Calculated band gaps of crystals that contain indium

Listed below are 12 crystals that contain indium with their band gaps, as computed with TASK in GPAW. Before these calculations, the structures had been relaxed with PBEsol. Values of the mean atomic mass were not calculated but follow from the composition stated in the formula.

\begin{tabular}{lrr}
\hline
crystal & mean atomic mass (u) & band gap (eV) \\
\hline
InN (zinc blende) & 64 & 0.27 \\
AlInAs2 (P-4m2) & 73 & 1.99 \\
InAlN2 (P-4m2) & 42 & 2.11 \\
GaInO3 (R-3) & 47 & 3.35 \\
In2SbAs (P-4m2) & 107 & 0.33 \\
Ga2InSb3 (Imm2) & 103 & 0.63 \\
InSb (zinc blende) & 118 & 0.47 \\
In2TeS (Pmn2\_1) & 97 & 1.32 \\
AlIn2P3 (P3m1) & 58 & 2.40 \\
InTe (Immm) & 121 & 0.00 \\
Cs2NaInF6 (Fm-3m) & 52 & 8.25 \\
Al7InN8 (P3m1) & 26 & 2.30 \\
\hline
\end{tabular}

Where the band gap is larger, the mean atomic mass is mostly lower. Contrary to this tendency, the mean atomic mass of Ga2InSb3 (103 u) is higher than that of InN (64 u), even though the band gap of Ga2InSb3 (0.63 eV) is larger than that of InN (0.27 eV). The largest and smallest values of the band gap are those of Cs2NaInF6 (8.25 eV) and InTe (0.00 eV).